The table below lists the band gap, density, formation energy and effective hole mass of 7 crystals that contain cadmium. All values were calculated with LDA in SIESTA.

| crystal | structure | band gap (eV) | density (g/cm³) | formation energy (eV/atom) | hole mass (mₑ) |
|---|---|---|---|---|---|
| MgCd2S3 | Pmn2_1 | 1.61 | 4.07 | −0.987 | 0.58 |
| Cd2SnPb2S5 | R3m | 0.49 | 6.78 | −0.649 | 0.43 |
| CdPb3S4 | R-3m | 0.47 | 7.54 | −0.692 | 0.24 |
| MgZn3Cd3Se7 | R3m | 0.88 | 5.28 | −0.630 | 0.24 |
| BeCd2Se3 | P3m1 | 1.00 | 5.59 | −0.452 | 0.24 |
| Mg2CdHg2Se5 | I-4m2 | 0.50 | 5.79 | −0.691 | 0.18 |
| Zn3Cd3Te5Se | P3m1 | 0.31 | 5.82 | −0.271 | 0.17 |

In general, the density falls as the band gap rises, though not in every case. The tendency does not hold for Cd2SnPb2S5 and Zn3Cd3Te5Se. Of the two, Cd2SnPb2S5 has the larger band gap, at 0.49 eV compared with 0.31 eV. Its density, however, is higher: 6.78 g/cm³ compared with 5.82 g/cm³.

Among the 3 entries that contain magnesium, the mean band gap is 1.00 eV. Among the other entries, it is 0.57 eV. The band gap ranges from 0.31 eV for Zn3Cd3Te5Se to 1.61 eV for MgCd2S3.